### Calculated band gap, formation energy and volume per atom for crystals that contain caesium

The table below lists band gap, formation energy and volume per atom for 7 crystals that contain caesium, calculated with PBEsol in VASP. Unlike the other columns, the mean atomic mass was not calculated but derived from the formula.

```json
[
  {"crystal": "CsAuO", "structure": "Cmcm", "band gap (eV)": 1.51, "formation energy (eV/atom)": -0.84, "mean atomic mass (u)": 115.3, "volume per atom (Å³)": 29.7},
  {"crystal": "CsCd13", "structure": "Fm-3c", "band gap (eV)": 0.00, "formation energy (eV/atom)": -0.07, "mean atomic mass (u)": 113.9, "volume per atom (Å³)": 23.4},
  {"crystal": "CsZnBr3", "structure": "P6_3/mmc", "band gap (eV)": 3.23, "formation energy (eV/atom)": -1.38, "mean atomic mass (u)": 87.6, "volume per atom (Å³)": 30.8},
  {"crystal": "CsTiBr3", "structure": "P6_3/mmc", "band gap (eV)": 0.00, "formation energy (eV/atom)": -1.56, "mean atomic mass (u)": 84.1, "volume per atom (Å³)": 29.9},
  {"crystal": "CsKSe", "structure": "half-Heusler", "band gap (eV)": 1.83, "formation energy (eV/atom)": -1.06, "mean atomic mass (u)": 83.7, "volume per atom (Å³)": 43.0},
  {"crystal": "CsLaPb2O6", "structure": "P4/mmm", "band gap (eV)": 0.00, "formation energy (eV/atom)": -1.67, "mean atomic mass (u)": 78.2, "volume per atom (Å³)": 15.5},
  {"crystal": "CsRbO", "structure": "half-Heusler", "band gap (eV)": 1.60, "formation energy (eV/atom)": -0.99, "mean atomic mass (u)": 78.1, "volume per atom (Å³)": 27.3}
]
```

The volume per atom of CsAuO is 29.7 Å³ and that of CsTiBr3 is 29.9 Å³, almost equal. Their band gap, however, differs clearly: 1.51 eV against 0.00 eV. In general, the band gap is larger where the volume per atom is larger. Compared with CsRbO, CsTiBr3 has a larger volume per atom, 29.9 Å³ against 27.3 Å³. Its band gap, however, is smaller: 0.00 eV against 1.60 eV.